# Computed band gap and formation energy for a set of crystals that contain lithium

The table below lists the band gap and formation energy of 10 crystals that contain lithium, all calculated with PBEsol in VASP.

```json
[
  {"crystal": "Na2LiTe3 (Cmcm)", "band gap (eV)": 0.000, "formation energy (eV/atom)": -0.6757},
  {"crystal": "Li2ScAg2 (C2/m)", "band gap (eV)": 0.000, "formation energy (eV/atom)": -0.1553},
  {"crystal": "LiBiS2 (Amm2)", "band gap (eV)": 0.619, "formation energy (eV/atom)": -0.6382},
  {"crystal": "LiPb2BiO6 (R3)", "band gap (eV)": 0.824, "formation energy (eV/atom)": -1.1657},
  {"crystal": "NaLiAg6I8 (F-43m)", "band gap (eV)": 1.741, "formation energy (eV/atom)": -0.5938},
  {"crystal": "CsLiTa2O6 (P4/mmm)", "band gap (eV)": 1.944, "formation energy (eV/atom)": -2.5635},
  {"crystal": "Li3GaO3 (R32)", "band gap (eV)": 2.106, "formation energy (eV/atom)": -1.6944},
  {"crystal": "Li2GaInO4 (C2/m)", "band gap (eV)": 2.851, "formation energy (eV/atom)": -1.9182},
  {"crystal": "LiNbO3 (C2/c)", "band gap (eV)": 3.627, "formation energy (eV/atom)": -2.6345},
  {"crystal": "BaLi2MgAsPO8 (P3)", "band gap (eV)": 4.303, "formation energy (eV/atom)": -2.4286}
]
```

The band gap and the formation energy broadly run against each other: where the band gap is larger, the formation energy is usually lower. The tendency breaks down for NaLiAg6I8 and Na2LiTe3: NaLiAg6I8 has the larger band gap of the two (1.741 eV against 0.000 eV), yet its formation energy (-0.5938 eV/atom) is higher than that of Na2LiTe3 (-0.6757 eV/atom). Another case is Li2GaInO4 compared with CsLiTa2O6. Although Li2GaInO4 has a larger band gap (2.851 eV versus 1.944 eV), its formation energy (-1.9182 eV/atom) is higher than that of CsLiTa2O6 (-2.5635 eV/atom). A useful split is between the 6 crystals that contain oxygen and the others. The mean formation energy is -2.0675 eV/atom for the former and -0.5157 eV/atom for the latter. The formation energy spans a range from -2.6345 eV/atom for LiNbO3 to -0.1553 eV/atom for Li2ScAg2. Newcomers should be aware that PBEsol usually gives band gaps that are smaller than measured values.